### Calculated net spin moment per atom and work function of films with (110) faces

Using VASP 6.6.1 and PBE, we obtained the net spin moment per atom and work function of 8 films with (110) faces, listed in the table that follows.

| crystal | crystal structure | film | net moment per atom (μB) | work function (eV) |
|---|---|---|---|---|
| MnFeNi2(110) | P4mm | 3.5 Å | 2.07 | 4.542 |
| NbMnN(110) | I4_1md | 6.0 Å | 0.69 | 3.480 |
| MnNi2(110) | I4/mmm | 7.5 Å | 1.60 | 4.425 |
| TiCrN2(110) | P4/mmm | 6.3 Å | 0.72 | 3.434 |
| BeCo(110) | CsCl type | 5.5 Å | 0.35 | 4.980 |
| V2Ni5Mo3Si5(110) | – | 10 Å, V at the surface | 0.36 | 4.571 |
| Ti2MnCo(110) | P4/mmm | 8.4 Å | 0.26 | 4.314 |
| FeNi(110) | P4mm | 7.1 Å | 1.68 | 4.500 |

Looking at the work function, the largest value belongs to BeCo(110) (4.980 eV) and the smallest to TiCrN2(110) (3.434 eV). We find no clear relation between the work function and the net spin moment per atom in this table.